Here are 8 films with (100) faces, each with its work function and mean nearest-neighbour distance. The numbers come from calculations with PBEsol, run in the unnamed code.

| crystal | crystal structure | film | work function (eV) | mean nearest-neighbour distance (Å) |
|---|---|---|---|---|
| TiZnTe4(100) | P2/m | 17.7 Å | 5.080 | 2.7133 |
| NiAg2Sn(100) | – | 9 Å, Ni at the surface | 4.598 | 2.6899 |
| LaMnAs(100) | P4/nmm | 8.0 Å | 2.722 | 2.5209 |
| LaRhSi3(100) | I4mm | 6.4 Å | 3.965 | 2.5108 |
| AlCu(100) | – | 9 Å, Al at the surface | 4.093 | 2.4521 |
| AlNi3Cu5(100) | – | 8 Å, Ni at the surface | 4.669 | 2.3899 |
| NiPdGe2(100) | Pmn2_1 | 5.2 Å | 4.472 | 2.3519 |
| TiWO4(100) | Cmmm | 13.3 Å | 4.804 | 1.9092 |

At the top of the work function scale sits TiZnTe4(100), with 5.080 eV. At the bottom sits LaMnAs(100), with 2.722 eV. Sorting the crystals by work function does not sort them by mean nearest-neighbour distance in any recognisable way.